### Calculated values of ionisation energy, band gap and electron affinity for sheets that contain antimony

We calculated the ionisation energy, band gap and electron affinity of 7 sheets that contain antimony with LDA as implemented in PySCF, and the values are collected in the table. Prior to these calculations, the structures were relaxed with rev-vdW-DF2.

| crystal | form | ionisation energy (eV) | band gap (eV) | electron affinity (eV) |
|---|---|---|---|---|
| PbSb2Te4 | single layer | 5.35 | 0.74 | 4.608 |
| Ge2Sb2S5 | single layer | 5.60 | 0.60 | 5.000 |
| GeSnSb4Te8 | single layer | 4.96 | 0.52 | 4.434 |
| Ge2Sb2Se5 | single layer | 5.39 | 0.57 | 4.822 |
| Ge2Bi3SbTe8 | single layer | 5.34 | 0.91 | 4.425 |
| SnSb2Te4 | parallel, Te over Sb | 4.98 | 0.43 | 4.549 |
| Sb4Te3Se3 | single layer | 5.07 | 0.48 | 4.586 |

When the crystals were compared pairwise, the one with the higher ionisation energy usually also had the larger electron affinity. Compared with SnSb2Te4, Ge2Bi3SbTe8 had a higher ionisation energy (5.34 eV against 4.98 eV) but a smaller electron affinity (4.425 eV against 4.549 eV), contrary to the trend. With 5.000 eV, Ge2Sb2S5 showed the largest electron affinity of all entries. At the other end, the electron affinity of Ge2Bi3SbTe8 was 4.425 eV.